## Calculated band gaps for crystals that contain zirconium

We calculated the band gaps for 7 crystals that contain zirconium, using r2SCAN+rVV10 in VASP, and collected the results in the table that follows. Before any of this, the structures had been relaxed with a different method, PBE+D3(BJ). The mean atomic mass is just the formula worked out, not something the calculations produce.

| crystal | mean atomic mass (u) | band gap (eV) |
|---|---|---|
| Zr4Te3Se3S2 (P3m1) | 87 | 0.0 |
| Zr2HfSe6 (P-31m) | 93 | 0.4 |
| ZrSe2 (CdI2 type) | 83 | 0.3 |
| ZrSnTeSe3 (P3m1) | 96 | 0.0 |
| ZrPtS4 (P2/m) | 69 | 0.8 |
| Zr2Hf2SnS10 (P-3m1) | 65 | 1.1 |
| ZrTaTe3S (Pm) | 115 | 0.0 |

Averaged over the 3 crystals that contain tellurium, the band gap is 0.0 eV. For the remaining ones it is 0.7 eV. Looking across the table, a higher mean atomic mass tends to come with a smaller band gap. The tendency does not hold for every pair. Zr2HfSe6 has the higher mean atomic mass (93 u against 87 u for Zr4Te3Se3S2), yet its band gap of 0.4 eV is larger than that of Zr4Te3Se3S2, at 0.0 eV.